Listed below are 21 films with (001) faces with their surface energy and mean nearest-neighbour distance. All values were calculated with PET-OMAD-S, using UPET 0.3.1.

| crystal | crystal structure | film | surface energy (J/m²) | mean nearest-neighbour distance (Å) |
|---|---|---|---|---|
| MgInBr3(001) | Pnma | 15.1 Å | 0.07 | 2.7287 |
| NaCl(001) | rock salt | 5.6 Å | 0.16 | 2.7625 |
| AgCl(001) | rock salt | 10.9 Å | 0.18 | 2.6850 |
| Na(001) | Pm-3n | 7.5 Å | 0.22 | 3.3832 |
| LuS(001) | rock salt | 13.3 Å | 0.30 | 2.6080 |
| LaBi(001) | rock salt | 19.7 Å | 0.33 | 3.2571 |
| SrS(001) | rock salt | 14.9 Å | 0.42 | 2.9565 |
| InN(001) | rock salt | 4.7 Å | 0.82 | 2.2868 |
| Ca2Sn(001) | Pnma | 9.6 Å | 0.95 | 3.1649 |
| Si(001) | I4_1/amd | 9.8 Å | 1.11 | 2.4282 |
| MgAg2(001) | Immm | 13.3 Å | 1.25 | 2.8237 |
| Al12W(001) | Im-3 | 11.3 Å | 1.29 | 2.6864 |
| ScC(001) | rock salt | 9.3 Å | 1.38 | 2.2991 |
| HfO2(001) | P2_1/c | 7.8 Å | 1.52 | 1.9802 |
| Ta2O5(001) | C2/c | 5.4 Å | 1.64 | 1.8319 |
| Ta2NbGe6(001) | C222 | 6.8 Å | 1.81 | 2.6615 |
| Hf2NbC3(001) | I4/mmm | 20.4 Å | 1.81 | 2.2251 |
| GeO2(001) | I4_1/amd | 11.4 Å | 1.83 | 1.8831 |
| AlCo(001) | P2_13 | 9.1 Å | 2.30 | 2.3565 |
| TaNbW2(001) | C2/c | 4.6 Å | 2.85 | 2.5803 |
| ZrTi2N3(001) | Immm | 4.6 Å | 3.31 | 2.1155 |

ZrTi2N3(001) has the highest surface energy in the table, at 3.31 J/m², and MgInBr3(001) the lowest, at 0.07 J/m². As a rule, though with exceptions, a crystal with a higher surface energy here has a smaller mean nearest-neighbour distance.

Ca2Sn(001) goes against this. Its surface energy is higher than that of AgCl(001) (0.95 J/m² against 0.18 J/m²), yet its mean nearest-neighbour distance is larger (3.1649 Å against 2.6850 Å). Ta2NbGe6(001) and GeO2(001) have nearly the same surface energy (1.81 J/m² and 1.83 J/m²) but clearly different mean nearest-neighbour distance: 2.6615 Å against 1.8831 Å. Among the crystals, the 3 that contain niobium average 2.16 J/m² in surface energy. The others average 1.06 J/m².